Calculations with PBE in SIESTA provide the mean nearest-neighbour distance and density of the 16 crystals of space group C2/m shown in the table below.

```
crystal       mean nearest-neighbour distance (Å)  density (g/cm³)
CoPt2Rh                                    2.6972            15.97
W6C5                                       2.1608            15.78
Hf2TaNbRe2                                 2.8340            14.86
Ag                                         2.9081            10.07
TaMo5N6                                    2.1767            10.04
LaTaPb2O6                                  2.1600             8.63
Ni5Te8                                     2.6279             7.51
GaAuS2                                     2.5135             7.37
Hg2P3                                      2.4279             6.95
CsYAg8                                     2.9162             6.68
ZrTi2MoGe4                                 2.5988             6.53
Te                                         3.1310             6.40
Pb2BiPS6                                   2.4878             5.88
LiAg3Cl4                                   2.7076             4.65
BaV2Cu3H2O10                               1.6415             4.55
TiAl4                                      2.7974             3.10
```

Within this set, the largest mean nearest-neighbour distance belongs to Te (3.1310 Å), while the smallest mean nearest-neighbour distance is found for BaV2Cu3H2O10 (1.6415 Å). Within this set of crystals, the mean nearest-neighbour distance does not appear to depend on the density in any systematic way. For Ag and TaMo5N6 the density is practically the same (10.07 g/cm³ and 10.04 g/cm³), whereas the mean nearest-neighbour distance is not (2.9081 Å and 2.1767 Å).